Net spin moment per atom and mean nearest-neighbour distance of crystals of four elements

For 10 crystals of four elements, the net spin moment per atom and mean nearest-neighbour distance were calculated with PBEsol. The calculations were run in VASP, and the results are collected in the table below. Mean atomic masses are taken from the formula of each crystal.

```
crystal      structure  net moment per atom (μB)  mean nearest-neighbour distance (Å)  mean atomic mass (u)
VSbTe2Se2         P2/m                     0.000                                 2.59                    98
Al3CoAgPt         P4mm                     0.100                                 2.57                    74
Co2NiCu2Ru3       C222                     0.304                                 2.52                    76
FeCoNi3Pd3        P4mm                     0.966                                 2.50                    76
MnFeCo6Si8          R3                     0.119                                 2.28                    43
VPb2BiO6        P4/mmm                     0.100                                 2.12                    77
BaCaVO4           I4mm                     0.118                                 2.10                    42
SrCoCO2         P4/mmm                     0.141                                 2.04                    38
RbLiMn3O6           C2                     0.452                                 1.99                    32
Cr2CdSiO6        P-3m1                     0.413                                 1.87                    34
```

A larger mean nearest-neighbour distance usually goes together with a higher mean atomic mass in this table. The tendency does not hold for Al3CoAgPt and VPb2BiO6. Of the two, Al3CoAgPt has the larger mean nearest-neighbour distance, at 2.57 Å compared with 2.12 Å. Its mean atomic mass, however, is lower: 74 u compared with 77 u. The mean nearest-neighbour distance ranges from 1.87 Å for Cr2CdSiO6 to 2.59 Å for VSbTe2Se2. VPb2BiO6 and BaCaVO4 have nearly the same mean nearest-neighbour distance, at 2.12 Å and 2.10 Å. Their mean atomic masses, however, differ clearly: 77 u and 42 u.